**Comparing minimum direct gaps in crystals that contain lead**

Using the unnamed code with r2SCAN+rVV10, the minimum direct gaps were calculated for 10 crystals that contain lead. The table below shows what came out. These calculations did not relax the structures themselves. The structures had already been relaxed with PBE. We should keep in mind that the mean atomic mass is not a calculated result. It is simply read off from the formula.

| crystal | structure | mean atomic mass (u) | minimum direct gap (eV) |
|---|---|---|---|
| ZrTi2Pb3O9 | Cmm2 | 63.5 | 3.3 |
| TiSnPb2O6 | Pmm2 | 67.7 | 2.4 |
| TiSnPb2O6 | P4/mmm | 67.7 | 2.2 |
| ZrSnPb2O6 | I4mm | 72.0 | 3.1 |
| SrAg4PbO4 | C2 | 79.0 | 2.2 |
| PbSbClO2 | Cmcm | 79.3 | 2.3 |
| Sn4PbTe4Se | I4mm | 127.1 | 0.3 |
| Pb5Se3S2 | C2/m | 133.7 | 0.7 |
| SnPb4Te2Se3 | R3m | 144.0 | 0.6 |
| SnPbTe2 | C2/m | 145.3 | 0.5 |

Among these crystals, the minimum direct gap is largest for ZrTi2Pb3O9, where it reaches 3.3 eV. It is smallest for Sn4PbTe4Se, at 0.3 eV. There is a tendency in the table: where the minimum direct gap is larger, the mean atomic mass is usually lower. It is a tendency, not a strict law, so some crystals may not follow it. SnPb4Te2Se3 does not follow this pattern. Its minimum direct gap of 0.6 eV is larger than the 0.3 eV of Sn4PbTe4Se, yet its mean atomic mass, 144.0 u, is higher than that of Sn4PbTe4Se (127.1 u). On average, the minimum direct gap is 2.6 eV for the 6 crystals that contain oxygen and 0.5 eV for all the others.